Band gap, volume per atom, density and formation energy for a set of crystals that contain cadmium

The table below lists the band gap, volume per atom, density and formation energy of 12 crystals that contain cadmium, all calculated with PBEsol in SIESTA.

| crystal | band gap (eV) | volume per atom (Å³) | density (g/cm³) | formation energy (eV/atom) |
|---|---|---|---|---|
| K2CdPbCl6 (P4/mmm) | 0.87 | 31.085 | 3.3 | −1.630 |
| Mg2CdSe2S (Cmc2_1) | 2.11 | 26.005 | 3.7 | −1.063 |
| MgZn2CdO4 (Ima2) | 0.93 | 13.410 | 5.1 | −1.752 |
| CaZnCd2O4 (Amm2) | 0.65 | 15.300 | 5.3 | −1.640 |
| BeCdTeSe (P3m1) | 0.54 | 25.171 | 5.4 | −0.239 |
| MgZn4CdO6 (Cm) | 0.88 | 12.499 | 5.5 | −1.673 |
| LiCd (Fd-3m) | 0.00 | 17.680 | 5.6 | −0.262 |
| MgZnCdHgTe4 (Aem2) | 0.81 | 32.833 | 5.8 | −0.381 |
| TaCd2SbAs4 (Pmm2) | 0.00 | 27.542 | 6.2 | 0.167 |
| ZnCdSn2O4 (P4/mmm) | 0.00 | 13.943 | 7.1 | −1.021 |
| Cd3Pb9Te6Se4S2 (C2/m) | 0.51 | 29.252 | 7.9 | −0.471 |
| ZnCdHg4Te6 (C2) | 0.37 | 28.800 | 8.4 | −0.173 |

There is a tendency here: the higher the density, the smaller the band gap. It does not hold for every pair. Compared with LiCd, Cd3Pb9Te6Se4S2 has the higher density (7.9 g/cm³ against 5.6 g/cm³), yet its band gap of 0.51 eV is larger than the 0.00 eV of LiCd. The same thing happens with MgZn2CdO4 and K2CdPbCl6. Although MgZn2CdO4 has a higher density than K2CdPbCl6 (5.1 g/cm³ versus 3.3 g/cm³), its band gap is larger (0.93 eV versus 0.87 eV). Of the crystals in the table, ZnCdHg4Te6 has the highest density, at 8.4 g/cm³, and K2CdPbCl6 has the lowest, at 3.3 g/cm³. Compare MgZn4CdO6 with LiCd. Their density is almost identical, at 5.5 g/cm³ and 5.6 g/cm³, yet the band gap is 0.88 eV for MgZn4CdO6 and 0.00 eV for LiCd.

These results do not show whether each crystal can be made in practice, and some of them are known only on paper.